## Calculated change in volume per atom and maximum gap near the Fermi level for point defects in crystals that contain oxygen

The change in volume per atom and maximum gap near the Fermi level of 10 point defects in crystals that contain oxygen were calculated with PBE, using VASP, and are given in the table.

```
crystal	crystal structure	defect	change in volume (%)	max. gap near the Fermi level (eV)
NaNbO3	R3c	16.7% N	1.92	1.012
Li2ZnSnO4	C2/m	12.5% Mg	2.17	1.783
Li2Al3AgO6	C2/m	Si-doped, cell of 36 atoms	7.65	1.876
TeO2	P4_32_12	N-doped, cell of 24 atoms	0.19	2.009
BaTiO3	Amm2	5.56% Cl, +0.5% biaxial strain in the (001) plane	1.19	2.054
ScNbSi2O8	I-4m2	In-doped, cell of 36 atoms	5.79	2.687
LaVO4	I4_1/amd	Zr-doped, cell of 36 atoms	2.20	2.975
NaLuO2	I4_1/amd	Mg-doped, cell of 32 atoms	0.76	3.753
Sr2ZrHfO6	I4/m	K-doped, cell of 40 atoms	0.67	3.839
SiO2	C2	25% Ga	8.78	5.057
```

Of all entries, SiO2 with 25% Ga has the largest maximum gap near the Fermi level, 5.057 eV, and NaNbO3 with 16.7% N the smallest maximum gap near the Fermi level, 1.012 eV. Sorting by change in volume per atom gives no clear trend in maximum gap near the Fermi level.